Below are 9 crystals of space group Cm. For each, the table gives estimated Vickers hardness, longitudinal speed of sound and formation energy, calculated with SevenNet-l3i5 in SevenNet 0.13.0.

```
crystal        estimated Vickers hardness (GPa)  longitudinal speed of sound (km/s)  formation energy (eV/atom)
B6PN5                                      29.7                              12.884                      −0.839
AlB5P6                                     12.9                               9.802                      −0.383
Al6PN5                                     12.0                               9.399                      −1.132
AlGa5N6                                    14.7                               7.449                      −0.664
Ga6PN5                                     10.1                               6.364                      −0.322
Al3Ga3As2P4                                 5.6                               5.840                      −0.497
Si4Ge5Sn                                    4.9                               5.155                       0.035
Al3GaIn2As3N3                               3.8                               4.899                      −0.261
AlIn4SbAs4                                  3.2                               3.931                      −0.247
```

In most cases, the estimated Vickers hardness is higher when the longitudinal speed of sound is higher. This is a tendency, not a law. Take AlB5P6 and AlGa5N6. AlB5P6 has the higher longitudinal speed of sound, 9.802 km/s against 7.449 km/s. But its estimated Vickers hardness is lower, 12.9 GPa against 14.7 GPa.